This table holds volume per atom, bulk modulus and Young's modulus of 11 crystals that contain nitrogen. Each value is a PET-OMat-S result from UPET 0.3.1.

| crystal | structure | volume per atom (Å³) | bulk modulus (GPa) | Young's modulus (GPa) |
|---|---|---|---|---|
| TaNbN2 | Pbcm | 10.84 | 336.37 | 452.1 |
| ZrWN2 | Pmm2 | 11.21 | 299.27 | 445.3 |
| Ti5Nb2N7 | C2/m | 10.03 | 275.21 | 360.5 |
| Fe3GeN | Cmcm | 10.58 | 131.50 | 161.4 |
| YSc2N3 | C2/c | 12.63 | 173.36 | 318.4 |
| ZrHfTiAlN | Amm2 | 16.16 | 134.62 | 211.6 |
| ScInN2 | Pm | 12.28 | 176.99 | 254.2 |
| ScAl3In2N6 | Cm | 12.96 | 152.65 | 187.8 |
| Nb4C4N | Cm | 12.15 | 225.98 | 361.5 |
| TiCrN | Cmmm | 11.09 | 205.36 | 236.9 |
| TaNb5N6 | Pmm2 | 11.09 | 320.90 | 525.7 |

- Of all entries, TaNbN2 shows the highest bulk modulus (336.37 GPa) and Fe3GeN the lowest (131.50 GPa).
- Mostly, the Young's modulus is higher in crystals whose bulk modulus is higher.
- The tendency does not always hold. For TiCrN, the bulk modulus is higher than for YSc2N3 (205.36 GPa against 173.36 GPa), and still its Young's modulus is lower (236.9 GPa against 318.4 GPa).
- Of the crystals listed, 4 contain niobium. For them the bulk modulus averages 289.62 GPa. The remaining crystals average 181.96 GPa.